For 8 crystals that contain gallium, the elastic constant C44, Young's modulus, density of states near the Fermi level and band gap were calculated with PBE in VASP. The results follow.

| crystal | C44 (GPa) | Young's modulus (GPa) | DOS within 0.2 eV of the Fermi level (states/eV per atom) | band gap (eV) |
|---|---|---|---|---|
| LiGa2Pt (Heusler) | 61 | 86.21 | 0.229 | 0.000 |
| GaIr2Sb (P-6m2) | 95 | 160.95 | 0.399 | 0.000 |
| Ga2Pt (antifluorite) | 27 | 61.00 | 0.425 | 0.000 |
| GaFe3 (Cu3Au type) | 120 | 159.49 | 0.458 | 0.000 |
| ScGa (CsCl type) | 65 | 82.70 | 0.470 | 0.000 |
| AlGaCoRu (P4mm) | 115 | 253.60 | 0.599 | 0.000 |
| Ru3GaC (Pm-3m) | 96 | 319.54 | 0.965 | 0.000 |
| Sc4GaIn (P-6m2) | 45 | 97.14 | 1.345 | 0.000 |

At the two ends of the range in elastic constant C44 stand GaFe3, with 120 GPa, and Ga2Pt, with 27 GPa. The Young's modulus and the elastic constant C44 broadly increase together across the table. Ru3GaC and GaFe3 depart from this. Ru3GaC has the higher Young's modulus (319.54 GPa against 159.49 GPa), yet its elastic constant C44 is lower (96 GPa against 120 GPa).